**Crystals of space group R-3 that contain oxygen: band gaps**

Calculated here with PBEsol in CP2K: band gaps of 10 crystals of space group R-3 that contain oxygen, one row per crystal. For the structures, a prior PBE relaxation was used. Mean atomic mass comes from the chemical formula, not from the calculations.

| crystal | band gap (eV) | mean atomic mass (u) |
|---|---|---|
| Li8HfO6 | 5.442 | 22.0 |
| Al3GaO6 | 4.391 | 24.7 |
| NaNbO3 | 4.076 | 32.8 |
| AlGaO3 | 3.559 | 28.9 |
| Li8TiO6 | 3.339 | 13.3 |
| TaAg2SbO6 | 1.369 | 61.4 |
| Li2NbBiO6 | 1.234 | 41.2 |
| Hf8O13 | 0.973 | 77.9 |
| La2ScTiO6 | 0.000 | 46.7 |
| NbRu3O8 | 0.000 | 43.7 |

As a rule, though with exceptions, the band gap is smaller in crystals whose mean atomic mass is higher. Not every pair follows the tendency. The mean atomic mass of Al3GaO6 is higher than that of Li8TiO6 (24.7 u versus 13.3 u), while its band gap of 4.391 eV is larger than the 3.339 eV of Li8TiO6.